# Volume per atom, density and formation energy of crystals of space group R3m that contain carbon

The volume per atom, density and formation energy in this table were calculated for 8 crystals of space group R3m that contain carbon with PET-OMat-S. The calculations were run in UPET.

```
crystal     volume per atom (Å³)  density (g/cm³)  formation energy (eV/atom)
Si3Ge3C2                    16.2             4.19                       0.437
Al4SnC2                     15.8             3.77                       0.078
ZrSi3Ge2C2                  15.2             4.70                       0.106
ZrTiC                       15.2             5.49                      -0.625
Zr2NbMoC4                   11.9             7.32                      -0.585
MoSiC2                      11.6             5.29                       0.255
HfTi3C3N                    10.7             7.25                      -1.136
Ta3VMoC5                    10.7            11.68                      -0.441
```

Among these crystals, Ta3VMoC5 has the highest density, at 11.68 g/cm³, and Al4SnC2 the lowest, at 3.77 g/cm³. As a rule, though with some exceptions, the crystals with the larger volumes per atom have the lower densities. Not every pair follows the pattern. For Si3Ge3C2 and Al4SnC2, the volumes per atom are 16.2 Å³ and 15.8 Å³, so Si3Ge3C2 has the larger volume per atom, yet the densities are 4.19 g/cm³ and 3.77 g/cm³, and the density of Si3Ge3C2 is the higher one. Although Si3Ge3C2 has the larger volume per atom, it is the denser of the two because its atoms are heavier on average, 40.8 u against 35.8 u for Al4SnC2. Density is the mean atomic mass divided by the volume per atom, so this difference in mass accounts for the result. Averaged over the 3 crystals that contain molybdenum, the density is 8.10 g/cm³, compared with 5.08 g/cm³ for the rest.

The calculations say nothing about whether all of these crystals can be made. A number of them are known only in theory.